The following table gives the effective electron mass and density of 7 crystals that contain nitrogen, as calculated in GPAW with r2SCAN. Not all of these crystals are known to be makeable. Some exist only on paper, and calculations of this kind do not settle the question.

```
crystal,structure,electron mass (mₑ),density (g/cm³)
YAl3N4,P3m1,0.34,3.858
InAlN2,P-6m2,0.16,5.598
AlGa2P2N,I-4m2,0.20,3.898
Mg3Zn3Al4N8,C2,0.25,4.025
AlGaInN3,Imm2,0.18,5.651
ScAlIn2N4,I-4m2,0.18,6.541
AlN,wurtzite,0.31,3.257
```

In most cases, a higher density goes together with a smaller effective electron mass. Comparing ScAlIn2N4 with InAlN2 shows an exception. The density of ScAlIn2N4 is higher (6.541 g/cm³ against 5.598 g/cm³), while its effective electron mass is larger (0.18 mₑ against 0.16 mₑ).